Calculated bulk modulus and mean nearest-neighbour distance of crystals of space group P3m1

We report the bulk modulus and mean nearest-neighbour distance of 9 crystals of space group P3m1, calculated at the vdW-DF-cx level with SIESTA.

```
crystal      bulk modulus (GPa)  mean nearest-neighbour distance (Å)
CdZnS2                     68.0                                 2.40
SnSeS                      35.1                                 2.68
CdHgSeS                    63.2                                 2.56
ZnCdTe2                    46.0                                 2.71
Cd2HgSeS2                  54.6                                 2.58
ZnSiN2                    176.8                                 1.79
Zn2IN                      52.2                                 2.15
Ga3InTe2Se2                26.4                                 2.59
MgZnSe2                    51.4                                 2.51
```

Crystals with a larger mean nearest-neighbour distance tend to have a lower bulk modulus. An exception appears for CdHgSeS and Zn2IN, where CdHgSeS has the larger mean nearest-neighbour distance (2.56 Å against 2.15 Å) but a higher bulk modulus (63.2 GPa against 52.2 GPa). The mean nearest-neighbour distance ranges from 1.79 Å for ZnSiN2 to 2.71 Å for ZnCdTe2.